# Computed longitudinal speed of sound and bulk modulus for a set of crystals that contain cadmium

This section reports the longitudinal speed of sound and bulk modulus of 7 crystals that contain cadmium. The values were calculated with the unnamed plane-wave code, using PBEsol.

| crystal | structure | longitudinal speed of sound (km/s) | bulk modulus (GPa) |
|---|---|---|---|
| Rb4CdAsP | R3m | 2.7 | 14.87 |
| ZnCd2Te3 | C2 | 3.4 | 43.97 |
| AlGaCdSe4 | I-4 | 3.6 | 36.87 |
| CdAg2GeSe4 | I-42m | 3.6 | 56.42 |
| GaCd2AgSe2S2 | Fmm2 | 4.0 | 60.29 |
| CdCu2SnSe2S2 | Fmm2 | 4.3 | 68.36 |
| MgZnCdO3 | P3m1 | 5.4 | 117.46 |

The lowest bulk modulus was calculated for Rb4CdAsP, 14.87 GPa, whereas MgZnCdO3 reaches the highest bulk modulus in the set, 117.46 GPa. In general, the longitudinal speed of sound is higher where the bulk modulus is higher. A counterexample is ZnCd2Te3, whose bulk modulus (43.97 GPa) is higher than that of AlGaCdSe4 (36.87 GPa) but whose longitudinal speed of sound (3.4 km/s) is lower than the value for AlGaCdSe4 (3.6 km/s).